**Ionisation energy and minimum direct gap of films that contain selenium from calculation**

Using VASP 6.6.1, we computed the ionisation energy and minimum direct gap of 8 films that contain selenium at the PBE+D4 level. The results are listed in the table. Structural relaxation had been carried out separately with PBE before the properties were computed.

```
crystal         crystal structure                    film  ionisation energy (eV)  minimum direct gap (eV)
Si5Se2O8(001)                   –  9 Å, Se at the surface                    6.45                     2.44
Bi2Se3(001)                  Pnma                  22.9 Å                    5.39                     1.01
Cd2SeS(11-20)                R-3m                   7.9 Å                    5.17                     0.27
BaSe(110)               rock salt                  18.9 Å                    3.90                     1.72
Mg5TeSe3S(100)               Imm2                   8.6 Å                    5.47                     2.02
Zn3Se2S(11-20)               P3m1                   8.0 Å                    5.83                     2.02
Zn2CdSeS2(100)               Imm2                   4.0 Å                    5.83                     2.31
In2Se3(100)                  Imm2                   6.2 Å                    5.75                     1.47
```

- The minimum direct gap and the ionisation energy are positively correlated: where the minimum direct gap is larger, the ionisation energy is usually higher too.
- For BaSe(110) and Bi2Se3(001) the trend is reversed: BaSe(110) has the larger minimum direct gap of the two (1.72 eV against 1.01 eV), while its ionisation energy is lower (3.90 eV against 5.39 eV).
- Values of the minimum direct gap span the interval between 0.27 eV, found for Cd2SeS(11-20), and 2.44 eV, found for Si5Se2O8(001).